### Values of extinction coefficient at 193 nm, density and mean nearest-neighbour distance for a set of crystals of two elements

Below are the extinction coefficient at 193 nm, density and mean nearest-neighbour distance of 7 crystals of two elements, all calculated with LAK in VASP 6.6.1.

```json
[
  {"crystal": "MgO (rock salt)", "extinction coefficient at 193 nm": 0.13, "density (g/cm³)": 3.60, "mean nearest-neighbour distance (Å)": 2.102},
  {"crystal": "TiO2 (I4_1/amd)", "extinction coefficient at 193 nm": 0.98, "density (g/cm³)": 3.77, "mean nearest-neighbour distance (Å)": 1.950},
  {"crystal": "TeO2 (P4_12_12)", "extinction coefficient at 193 nm": 1.42, "density (g/cm³)": 5.73, "mean nearest-neighbour distance (Å)": 1.891},
  {"crystal": "Ga2Mo3 (P4/mbm)", "extinction coefficient at 193 nm": 1.72, "density (g/cm³)": 8.98, "mean nearest-neighbour distance (Å)": 2.556},
  {"crystal": "Ti5Si3 (P6_3/mcm)", "extinction coefficient at 193 nm": 2.15, "density (g/cm³)": 4.28, "mean nearest-neighbour distance (Å)": 2.580},
  {"crystal": "Mo3P2 (P4/mbm)", "extinction coefficient at 193 nm": 2.30, "density (g/cm³)": 8.05, "mean nearest-neighbour distance (Å)": 2.508},
  {"crystal": "MgSe (rock salt)", "extinction coefficient at 193 nm": 2.71, "density (g/cm³)": 4.13, "mean nearest-neighbour distance (Å)": 2.748}
]
```

The highest extinction coefficient at 193 nm belongs to MgSe (2.71), while MgO has the lowest (0.13). Where the mean nearest-neighbour distance is larger, the extinction coefficient at 193 nm tends to be higher too. MgO and TeO2 go the other way. The mean nearest-neighbour distance is 2.102 Å for MgO and 1.891 Å for TeO2, so larger for MgO, but the extinction coefficient at 193 nm of MgO is lower, 0.13 against 1.42. A mean extinction coefficient at 193 nm of 0.84 holds for the 3 crystals that contain oxygen, compared with 2.22 for the others.